The table lists 18 crystals that contain manganese. For each, it gives the degree of spin polarisation near the Fermi level, density of states near the Fermi level and maximum atomic spin moment. The values were calculated with PBEsol in FLEUR. We did not relax the structures here. That had been done earlier with PBE.

| crystal | degree of spin polarisation (%) | DOS within 0.2 eV of the Fermi level (states/eV per atom) | max. spin moment of an atom (μB) |
|---|---|---|---|
| Y2MnFeO6 (Fm-3m) | 77.6 | 0.27 | 3.346 |
| CsMn2P2 (I4/mmm) | 68.7 | 0.67 | 1.805 |
| MnNiP (P-62m) | 58.9 | 0.64 | 2.379 |
| MnFe2 (CdI2 type) | 53.4 | 1.28 | 2.105 |
| GdMnPb (P6_3/mmc) | 52.6 | 1.56 | 6.846 |
| Mn2P (P-62m) | 49.4 | 0.90 | 2.611 |
| Mn6GaInC2 (P4/mmm) | 41.9 | 0.77 | 2.421 |
| MnFePt2 (Pmmm) | 38.2 | 0.89 | 3.560 |
| Mn3SnC (Pm-3m) | 34.8 | 0.82 | 1.092 |
| Mn2GaFeC (P4/mmm) | 21.8 | 0.87 | 1.419 |
| BaMnSb2 (I4/mmm) | 20.8 | 0.79 | 3.857 |
| Mn3GaFe3Bi (P-6m2) | 14.1 | 0.88 | 2.066 |
| Zr3Mn3Sn2 (P-6m2) | 12.3 | 0.96 | 3.268 |
| Mn2PbSb (P-6m2) | 10.5 | 0.54 | 3.368 |
| MnFePd5Pt (Pmmm) | 10.0 | 0.77 | 3.828 |
| ZrNbMn (Imma) | 6.9 | 0.87 | 0.249 |
| MnMo3N4 (P2/m) | 1.4 | 0.58 | 1.473 |
| TaMnP (P4/nmm) | 1.0 | 0.55 | 1.590 |

The density of states near the Fermi level was highest for GdMnPb (1.56 states/eV per atom) and lowest for Y2MnFeO6 (0.27 states/eV per atom). No clear pattern connected density of states near the Fermi level with degree of spin polarisation near the Fermi level among these crystals.